### Computed bulk modulus, Poisson's ratio, longitudinal speed of sound and Debye temperature for crystals that contain aluminium

The table lists the bulk modulus, Poisson's ratio, longitudinal speed of sound and Debye temperature of 12 crystals that contain aluminium, calculated with PBE+D4 in CP2K.

```
crystal             bulk modulus (GPa)  Poisson's ratio  longitudinal speed of sound (km/s)  elastic Debye temperature (K)
Al2PN (Pmc2_1)                  126.91            0.274                                 8.8                            665
Al3AsP2 (Imm2)                   82.99            0.265                                 7.1                            482
Al3AsP2 (I-4m2)                  82.97            0.266                                 7.1                            482
Al2AsP (R3m)                     79.93            0.264                                 6.7                            454
Al3SbAsP (Cm)                    69.56            0.264                                 5.8                            380
Al2SbP (P-4m2)                   67.59            0.265                                 5.8                            374
Al3BSb2As2 (Amm2)                69.55            0.259                                 5.3                            352
Al3SbAs2 (I-4m2)                 65.35            0.264                                 5.4                            346
AlBBiAs (P3m1)                   72.06            0.225                                 4.7                            332
Al2SbAs (P3m1)                   60.85            0.266                                 5.1                            324
AlSb (zinc blende)               53.89            0.264                                 4.7                            287
Al4BiSb3 (P-4m2)                 51.33            0.262                                 4.4                            265
```

As a tendency, the bulk modulus increases with the Debye temperature. Al2SbP has a higher Debye temperature than AlBBiAs, 374 K against 332 K. Its bulk modulus is nevertheless lower, 67.59 GPa against 72.06 GPa. Averaged over the 7 crystals that contain antimony, the bulk modulus is 62.59 GPa. The remaining crystals average 88.97 GPa. A calculated result does not prove that a crystal can be made. Some of the crystals in this set exist only on paper.